Listed below are the minimum direct gap and ionisation energy of 15 films with (11-20) faces. The values were calculated with VASP at the PBE level. Structural relaxation was performed separately, using r2SCAN, before the properties were computed.

```
crystal	crystal structure	film	minimum direct gap (eV)	ionisation energy (eV)
BaNa2S2(11-20)	P-3m1	13.6 Å	2.522	4.375
CaCd2P2(11-20)	P-3m1	6.4 Å	0.483	4.463
MgZnO2(11-20)	R-3m	7.5 Å	0.821	4.707
Si3Ge2Sn(11-20)	P3m1	6.0 Å, H-capped	1.482	4.719
GeSnTeSe(11-20)	R3m	6.3 Å	0.891	4.788
AlGaIn3Sb5(11-20)	R3m	4.5 Å	1.358	4.876
Zr2HfS6(11-20)	P-3m1	9.4 Å	0.576	5.172
InP(11-20)	wurtzite	8.3 Å	1.510	5.373
Al2PN(11-20)	P3m1	3.5 Å	2.774	5.712
CdSe(11-20)	wurtzite	8.6 Å	1.576	5.820
CdZnS2(11-20)	R3m	11.8 Å	1.846	5.962
MgCdSeS(11-20)	P3m1	8.3 Å	2.336	6.229
ScAlO3(11-20)	R3c	5.1 Å	3.562	6.390
KClO3(11-20)	R3m	11.4 Å	5.386	6.494
CdHClO(11-20)	P6_3mc	9.1 Å	2.932	6.966
```

With 5.386 eV, the minimum direct gap of KClO3(11-20) is the largest in the set. The smallest minimum direct gap, 0.483 eV, is calculated for CaCd2P2(11-20). A broad positive correlation between minimum direct gap and ionisation energy is observed, with a larger minimum direct gap mostly going together with a higher ionisation energy.

This tendency is not followed by BaNa2S2(11-20) and Zr2HfS6(11-20). Although the minimum direct gap of BaNa2S2(11-20) is larger (2.522 eV against 0.576 eV), its ionisation energy of 4.375 eV is lower than the 5.172 eV of Zr2HfS6(11-20). The 4 crystals that contain oxygen show a mean minimum direct gap of 3.175 eV, compared with 1.578 eV for the remaining ones.